Films that contain sodium compared by work function and density of states near the Fermi level

Using GPAW at the r2SCAN level, we computed the work function and density of states near the Fermi level of 9 films that contain sodium. The table collects these results. The structures used here were not relaxed with the same method: they had been relaxed with PBE beforehand.

| crystal | crystal structure | film | work function (eV) | DOS within 0.2 eV of the Fermi level (states/eV per atom) |
|---|---|---|---|---|
| NaHg(001) | Cmcm | 5.4 Å | 2.780 | 0.428 |
| NaTl(110) | – | 8 Å, Na at the surface | 3.129 | 0.634 |
| Na3Y3Zn2InAg3(110) | – | 8 Å, Zn at the surface | 3.166 | 0.789 |
| Na3Y3InCd2Ag3(110) | – | 8 Å, Cd at the surface | 3.225 | 0.719 |
| NaIn2(10-11) | P6/mmm | 8.3 Å | 3.333 | 0.492 |
| Na3Y3InTl2Ag3(110) | – | 8 Å, Tl at the surface | 3.359 | 0.723 |
| NaYInAg(110) | P4mm | 7.7 Å | 3.371 | 0.647 |
| NaHg2(10-10) | – | 14 Å, Hg at the surface | 3.841 | 0.395 |
| Na3In2Hg4(10-10) | – | 14 Å, In at the surface | 3.996 | 0.460 |

Knowing the density of states near the Fermi level of a crystal here tells us little about its work function. Averaged over the 3 crystals that contain mercury, the density of states near the Fermi level is 0.428 states/eV per atom. For the remaining crystals the average is 0.667 states/eV per atom.